# Calculated density, mean nearest-neighbour distance and formation energy for crystals that contain germanium

The values in the following table are density, mean nearest-neighbour distance and formation energy for 13 crystals that contain germanium, all computed with PET-OMat-S in UPET 0.3.1.

```
crystal        structure  density (g/cm³)  mean nearest-neighbour distance (Å)  formation energy (eV/atom)
Au2Ge        cubic Laves            12.87                               2.9306                        0.19
Co4SiGe3              R3             8.28                               2.3500                       -0.29
SrLaPd4Ge4          Pmmn             7.78                               2.7054                       -0.78
NiPdSiGe            P2_1             7.60                               2.4068                       -0.31
TiPdGe2           Pmn2_1             7.58                               2.5921                       -0.38
SmCrGe3         P6_3/mmc             7.52                               2.6069                       -0.38
Ge6SnPbTe8            Cm             6.17                               2.8673                       -0.16
ZrSiGe4N8           C2/m             5.82                               1.9370                       -0.29
ScGe2Sb3Se8         C222             5.39                               2.7789                       -0.38
BeCu2GeSe4           I-4             5.23                               2.3205                       -0.38
Si5Ge8Sn3             Cm             4.54                               2.4655                        0.06
Si3GeSn               Cm             3.85                               2.4366                        0.09
Ca2Ge               Pnma             2.99                               3.0503                       -0.61
```

In this table I see no clear relation between mean nearest-neighbour distance and formation energy. Of all entries, Au2Ge shows the highest formation energy (0.19 eV/atom) and SrLaPd4Ge4 the lowest (-0.78 eV/atom). NiPdSiGe and Si3GeSn are almost equal in mean nearest-neighbour distance, at 2.4068 Å and 2.4366 Å, but clearly apart in formation energy, at -0.31 eV/atom and 0.09 eV/atom. The mean formation energy is 0.00 eV/atom for the 3 crystals that contain tin and -0.36 eV/atom for the rest.